**Change in volume per atom and density of states near the Fermi level for a set of point defects in crystals that contain aluminium**

The table lists change in volume per atom and density of states near the Fermi level for 11 point defects in crystals that contain aluminium. All values were obtained from PBEsol calculations in the unnamed code.

```
crystal   crystal structure                      defect  change in volume (%)  DOS within 0.4 eV of the Fermi level (states/eV per atom)
TiAl3                I4/mmm                     12.5% V                -0.861                                                        0.4
Al5Mo                  R-3c  Si-doped, cell of 48 atoms                -0.414                                                        0.3
ThAl2           cubic Laves  Ge-doped, cell of 24 atoms                -0.315                                                        0.8
Al                     Immm  Nb-doped, cell of 48 atoms                 0.120                                                        0.4
Ti2NbAl9               C2/m  Hf-doped, cell of 36 atoms                 0.977                                                        0.3
Nb2AlC             P6_3/mmc                    12.5% Cd                 1.095                                                        0.4
AlCuPt2              P4/mmm  Ag-doped, cell of 32 atoms                 1.280                                                        0.2
Al2Cu                I4/mcm                    3.12% Sb                 1.355                                                        0.3
V3Al2WC2               P3m1  Nb-doped, cell of 32 atoms                 1.471                                                        0.5
AlCu                   C2/m                    6.67% Sn                 2.137                                                        0.2
TiAl                 P4/mmm                      25% Zr                 5.080                                                        0.9
```

The tabulated values show no consistent link between change in volume per atom and density of states near the Fermi level. Among all entries, TiAl with 25% Zr has the largest change in volume per atom at 5.080 %, while TiAl3 with 12.5% V has the smallest at -0.861 %.